# Calculated band gap and mean nearest-neighbour distance of films that contain indium

We calculated the band gap and mean nearest-neighbour distance of 16 films that contain indium with PBEsol in Quantum ESPRESSO and list the results below.

```
crystal,crystal structure,film,band gap (eV),mean nearest-neighbour distance (Å)
AlInO3(010),Cc,12.1 Å,2.18,1.807
In2Si2O7(110),C2/m,5.2 Å,2.14,1.722
Al2GaInO6(10-10),P-3m1,8.2 Å,1.71,1.882
ScInN2(010),Pna2_1,7.0 Å,1.49,2.045
GaIn2SbAs2(11-20),P3m1,4.3 Å,1.33,2.540
In2CS(11-20),R3m,3.8 Å,1.04,2.203
GaIn4SbAs4(11-20),R3m,8.6 Å,0.83,2.588
Al3In2B5N10(11-20),–,"7 Å, In at the surface",0.70,1.615
YScIn2N4(010),C2/m,6.7 Å,0.30,2.152
In4CuAg(100),I422,6.8 Å,0.00,2.728
AlIn4N5(110),C2/m,6.1 Å,0.00,2.066
TiIn(110),P4/mmm,6.3 Å,0.00,2.903
InAu3(100),Pmmn,4.7 Å,0.00,2.904
In2CuAu(10-10),P-3m1,14.6 Å,0.00,2.620
Li5In4(11-20),P-3m1,9.4 Å,0.00,2.851
ScInCu2(110),Heusler,6.7 Å,0.00,2.703
```

Crystals with a larger band gap tend to have a smaller mean nearest-neighbour distance. The trend does not hold for ScInN2(010) relative to Al3In2B5N10(11-20). The band gap is larger for ScInN2(010) (1.49 eV) than for Al3In2B5N10(11-20) (0.70 eV), while the mean nearest-neighbour distance is larger for ScInN2(010) (2.045 Å) than for Al3In2B5N10(11-20) (1.615 Å). At the top of the mean nearest-neighbour distance scale stands InAu3(100) with 2.904 Å, at the bottom Al3In2B5N10(11-20) with 1.615 Å.